## Density, linear thermal expansion coefficient at 300 K and minimum direct gap for a set of crystals that contain indium

Here we list density, linear thermal expansion coefficient at 300 K and minimum direct gap for 16 crystals that contain indium. The calculations used PBEsol and were run in VASP.

```
crystal	structure	density (g/cm³)	linear thermal expansion at 300 K (×10⁻⁶/K)	minimum direct gap (eV)
ScAlIn2N4	Cmmm	6.59	12.67	1.06
InAsO4	I4_1/a	6.42	8.29	1.39
YScInN3	P3m1	6.35	9.22	1.98
Sc3InN4	Pm-3m	5.48	8.63	0.63
ZnIn2Se4	I-4	5.47	8.57	0.92
ScInN2	P-4m2	5.25	3.23	1.92
AlIn3As4	I-42m	5.21	4.34	0.16
In3AsP2	Imm2	5.07	4.69	0.21
AlGa2InAs4	I-42m	5.02	5.01	0.47
GaInAsP	R3m	5.01	5.68	0.31
Sc2InN3	P3m1	4.67	3.35	1.68
Al3InSb4	P-4m2	4.64	4.27	0.92
Ga3InP4	I-42m	4.36	4.65	1.33
AlIn3P4	P-4m2	4.28	4.10	1.07
AlIn2P3	I-4m2	4.10	3.94	1.27
Al3InP4	Pm	3.07	3.35	1.66
```

Sorting by linear thermal expansion coefficient at 300 K roughly sorts by density too. Crystals with a larger linear thermal expansion coefficient at 300 K mostly have a higher density. Ga3InP4 is an exception. Its linear thermal expansion coefficient at 300 K is larger than that of ScInN2 (4.65 ×10⁻⁶/K against 3.23 ×10⁻⁶/K). Yet its density is lower: 4.36 g/cm³ against 5.25 g/cm³. Among these crystals, the linear thermal expansion coefficient at 300 K of ScAlIn2N4 is largest, at 12.67 ×10⁻⁶/K. The linear thermal expansion coefficient at 300 K of ScInN2 is smallest, at 3.23 ×10⁻⁶/K. The calculations cannot tell whether each crystal can be made. Some of them are known only from calculations.